### Results for crystals that contain nickel: maximum zone-centre phonon frequency without LO shift, volume per atom and minimum optical phonon frequency

The values of maximum zone-centre phonon frequency without LO shift, volume per atom and minimum optical phonon frequency shown here for 15 crystals that contain nickel were obtained from calculations with MACE-MPA-0, run in MACE 0.3.16. The mean atomic mass is not a result of the calculations, but follows directly from the chemical formula.

| crystal | structure | max. phonon at Γ, no LO shift (cm⁻¹) | mean atomic mass (u) | volume per atom (Å³) | min. optical phonon at Γ (cm⁻¹) |
|---|---|---|---|---|---|
| NiIrSi2 | Pm | 414.71 | 76.8 | 13.41 | 83.5 |
| Ti2Ni2SiGe | Pmn2_1 | 369.31 | 52.3 | 13.70 | 102.5 |
| NiAsO4 | I4_1md | 708.78 | 32.9 | 9.72 | 114.5 |
| FeCoNi6 | Pmm2 | 276.43 | 58.4 | 11.04 | 138.8 |
| In2NiCu2Au | P3m1 | 173.14 | 102.1 | 15.84 | 57.3 |
| NiAuSnBi | P3m1 | 176.47 | 145.8 | 21.80 | 74.5 |
| Li2ZrNiO4 | C2/m | 551.19 | 28.5 | 10.29 | 124.4 |
| Al2CoNi | P2_1 | 363.65 | 42.9 | 12.14 | 139.2 |
| LiGa2Ni | Heusler | 381.79 | 51.3 | 12.90 | 151.3 |
| CoNiRu | I4mm | 216.75 | 72.9 | 12.02 | 144.7 |
| Fe3Co4Ni5 | P4/mmm | 258.42 | 58.1 | 11.23 | 101.9 |
| Nb2Ni | I4/mcm | 251.88 | 81.5 | 16.00 | 109.8 |
| CoNi6Pd | Pmm2 | 269.61 | 64.7 | 11.54 | 122.5 |
| MnNi9Pt2 | P4/mmm | 240.31 | 81.1 | 11.96 | 80.9 |
| Ni6Pd | R-3 | 242.77 | 65.5 | 11.62 | 141.3 |

The highest maximum zone-centre phonon frequency without LO shift in the table belongs to NiAsO4 (708.78 cm⁻¹), the lowest to In2NiCu2Au (173.14 cm⁻¹). In most pairs of crystals, the one with the higher mean atomic mass has the lower maximum zone-centre phonon frequency without LO shift. The comparison of NiIrSi2 with Fe3Co4Ni5 runs against the tendency: the mean atomic mass of NiIrSi2 is higher (76.8 u against 58.1 u), whereas its maximum zone-centre phonon frequency without LO shift is higher (414.71 cm⁻¹ against 258.42 cm⁻¹).